## Table of band gaps for crystals that contain germanium

What follows is a table of band gaps for 12 crystals that contain germanium, computed with rVV10 in VASP 6.6.1. The mean atomic mass is not a result of the calculations. It follows directly from the formula.

| crystal | mean atomic mass (u) | band gap (eV) |
|---|---|---|
| CaMoGeO6 (P312) | 33.85 | 1.736 |
| GeSnI2Br2 (P2/m) | 100.82 | 1.507 |
| Ge7SnSe8 (Cm) | 78.68 | 0.764 |
| GeSnTeSe (R3m) | 99.48 | 0.482 |
| GeSnBi4Se8 (C2/m) | 118.50 | 0.228 |
| ScGeSbTe4 (R3m) | 107.11 | 0.175 |
| GeBi3SbSe7 (P3m1) | 114.51 | 0.155 |
| AlGe2SbTe5 (P3m1) | 103.56 | 0.000 |
| Ge2As2Te5 (P3m1) | 103.68 | 0.000 |
| Si5GeC4 (P3m1) | 26.11 | 0.000 |
| Y2Ge2Te5 (P3m1) | 106.79 | 0.000 |
| GeSnSb4Se8 (R-3m) | 93.58 | 0.000 |

I could not find any clear connection between the mean atomic mass and the band gap in these crystals. A similar mean atomic mass does not guarantee a similar band gap. GeSnI2Br2 and GeSnTeSe sit at 100.82 u and 99.48 u, yet their band gap values are 1.507 eV and 0.482 eV.